Calculated elastic constant C13 and Poisson's ratio are given for 9 crystals that contain oxygen. The calculations used SevenNet-0 and were run in SevenNet.

| crystal | structure | C13 (GPa) | Poisson's ratio |
|---|---|---|---|
| Ca3SeO2 | P-3m1 | 35.6 | 0.2630 |
| Ag3AsO3 | R3c | 53.8 | 0.3674 |
| Ba3V2O7 | I4/mmm | 58.8 | 0.2798 |
| MgCd2CoO4 | P3m1 | 80.1 | 0.3932 |
| MnCoO3 | R-3 | 89.3 | 0.3393 |
| Sc2FeBiO6 | R3 | 102.2 | 0.3317 |
| Zn2Al3GaO8 | R-3m | 105.6 | 0.3024 |
| HfTiCO | R3m | 125.0 | 0.3535 |
| HfTaO4 | P4/mmm | 146.8 | 0.3494 |

The highest Poisson's ratio in the table belongs to MgCd2CoO4 (0.3932), the lowest to Ca3SeO2 (0.2630). In these data the elastic constant C13 is not a useful indicator of the Poisson's ratio.